For 17 films with (110) faces that contain silicon, work function, density of states near the Fermi level and surface energy were calculated with PBEsol in GPAW. The table sums up what came out.

| crystal | crystal structure | film | work function (eV) | DOS within 0.2 eV of the Fermi level (states/eV per atom) | surface energy (J/m²) |
|---|---|---|---|---|---|
| SrSi2(110) | I4_1/amd | 6.2 Å | 3.4 | 0.366 | 0.78 |
| NiPtSiGe(110) | Pmm2 | 4.7 Å | 4.9 | 0.293 | 0.83 |
| NiPdSiGe(110) | Pmm2 | 9.3 Å | 4.7 | 0.253 | 0.91 |
| CoSi2(110) | P4/mmm | 7.6 Å | 4.8 | 0.407 | 1.34 |
| ScVSi4(110) | F222 | 4.1 Å | 3.8 | 0.562 | 1.43 |
| Si3C(110) | Imm2 | 12.9 Å | 4.5 | 0.156 | 1.51 |
| NiPtSi(110) | half-Heusler | 7.7 Å | 5.1 | 0.528 | 1.76 |
| Ti2Si3Ge(110) | C222_1 | 17.9 Å | 4.8 | 0.489 | 1.90 |
| TiTaSi4(110) | C2/m | 10.2 Å | 3.7 | 0.497 | 1.92 |
| ZrTiSi2(110) | Pmn2_1 | 9.7 Å | 4.2 | 0.556 | 2.09 |
| RuSi(110) | CsCl type | 4.1 Å | 4.9 | 0.806 | 2.09 |
| ZrTiSi4(110) | C2/m | 3.5 Å | 3.2 | 0.875 | 2.14 |
| TiSi(110) | rock salt | 5.3 Å | 4.5 | 0.815 | 2.18 |
| WSiGe(110) | I4mm | 13.8 Å | 4.4 | 0.550 | 2.25 |
| TiSi2(110) | Fddd | 8.2 Å | 4.1 | 0.564 | 2.46 |
| WSi2(110) | I4/mmm | 4.5 Å | 4.5 | 0.710 | 2.49 |
| BeCo2Si(110) | Heusler | 7.5 Å | 4.9 | 0.642 | 2.90 |

Sorting by surface energy mostly sorts by density of states near the Fermi level as well: crystals with a higher surface energy generally show a higher density of states near the Fermi level. TiTaSi4(110) goes against this: its surface energy is higher than that of ScVSi4(110) (1.92 J/m² against 1.43 J/m²), yet its density of states near the Fermi level is lower (0.497 states/eV per atom against 0.562 states/eV per atom).

BeCo2Si(110) comes out on top for surface energy with 2.90 J/m², while SrSi2(110) sits at the bottom with 0.78 J/m². Taking the 3 crystals that contain nickel as one group, their mean surface energy is 1.17 J/m², while the rest of the table averages 1.96 J/m².